For 17 crystals of space group R3m that contain carbon, the density, formation energy and mean nearest-neighbour distance were calculated with PBEsol. The calculations were performed with VASP 6.6.1, and the results are collected in the table. Unlike the other columns, the mean atomic mass is not obtained from the calculations but from the formula of each crystal.

```
crystal     density (g/cm³)  mean atomic mass (u)  formation energy (eV/atom)  mean nearest-neighbour distance (Å)
Hf5Ge2SnC2              9.9                 118.0                       -0.08                               2.3609
Ta2NbWC4               13.2                  85.8                       -0.45                               2.2004
TiWC                   10.9                  81.2                       -0.42                               2.0931
Cd2Sn2C3                7.1                  71.2                        1.10                               2.2155
In2CS                   5.5                  68.4                        0.26                               2.2687
Si3Ge2PbC2              5.9                  57.6                        0.20                               2.1519
TiMoC                   6.9                  51.9                       -0.46                               2.0898
TiVMoC2                 6.7                  43.8                       -0.54                               2.0737
HfTi4C2N3               7.2                  43.6                       -1.54                               2.1384
HfNbAl4C5               5.8                  39.9                       -0.35                               2.0522
TiCrC                   5.6                  37.3                       -0.40                               1.9904
Ge2C3                   5.5                  36.3                        0.79                               1.7978
MgSiSeC                 3.2                  35.8                        0.18                               2.0146
CeLuB6C6                5.7                  32.3                       -0.06                               1.6498
Si9C                    2.4                  26.5                        0.19                               2.2135
Si5GeC4                 3.6                  26.1                       -0.02                               1.9388
CaLuB6C6                4.4                  25.1                       -0.04                               1.6534
```

The mean atomic masses and mean nearest-neighbour distances in the table are broadly correlated: crystals with a higher mean atomic mass mostly show a larger mean nearest-neighbour distance. Counter to this tendency, the mean nearest-neighbour distance of TiVMoC2 (2.0737 Å) is smaller than that of Si9C (2.2135 Å), even though the mean atomic mass of TiVMoC2 is higher (43.8 u vs 26.5 u). A further exception is found for Ta2NbWC4 and In2CS: Ta2NbWC4 has the higher mean atomic mass of the two (85.8 u against 68.4 u), yet its mean nearest-neighbour distance (2.2004 Å) is smaller than that of In2CS (2.2687 Å). With 2.3609 Å, Hf5Ge2SnC2 has the largest mean nearest-neighbour distance of all crystals in the table, whereas the mean nearest-neighbour distance of CeLuB6C6 is smallest, at 1.6498 Å.